## Computed c-axis phonon-limited resistivity at 300 K, mean nearest-neighbour distance, density and formation energy for crystals that contain palladium

Listed below are the c-axis phonon-limited resistivity at 300 K, mean nearest-neighbour distance, density and formation energy of 7 crystals that contain palladium. All values were calculated with r2SCAN in the unnamed code.

\begin{tabular}{lrrrrr}
\hline
crystal & structure & c-axis phonon-limited resistivity at 300 K (μΩ cm) & mean nearest-neighbour distance (Å) & density (g/cm³) & formation energy (eV/atom) \\
\hline
PdPt & R-3m & 11 & 2.76 & 16.6 & -0.05 \\
AuPd & R-3m & 4 & 2.83 & 15.5 & -0.07 \\
TaPd & P4/nmm & 25 & 2.69 & 14.6 & -0.38 \\
TaPd3 & P6\_3/mmc & 35 & 2.73 & 13.6 & -0.45 \\
InPd5 & P-62m & 12 & 2.79 & 11.5 & -0.34 \\
AgPd & R-3m & 2 & 2.82 & 11.2 & -0.08 \\
CuPd & R-3m & 3 & 2.63 & 10.6 & -0.09 \\
\hline
\end{tabular}

- Of all entries, TaPd3 has the highest c-axis phonon-limited resistivity at 300 K and AgPd the lowest c-axis phonon-limited resistivity at 300 K, with 35 μΩ cm and 2 μΩ cm.
- As a tendency, a lower formation energy is found together with a higher c-axis phonon-limited resistivity at 300 K.
- Against this tendency, PdPt has a higher c-axis phonon-limited resistivity at 300 K than AgPd (11 μΩ cm and 2 μΩ cm) and still a higher formation energy (−0.05 eV/atom and −0.08 eV/atom).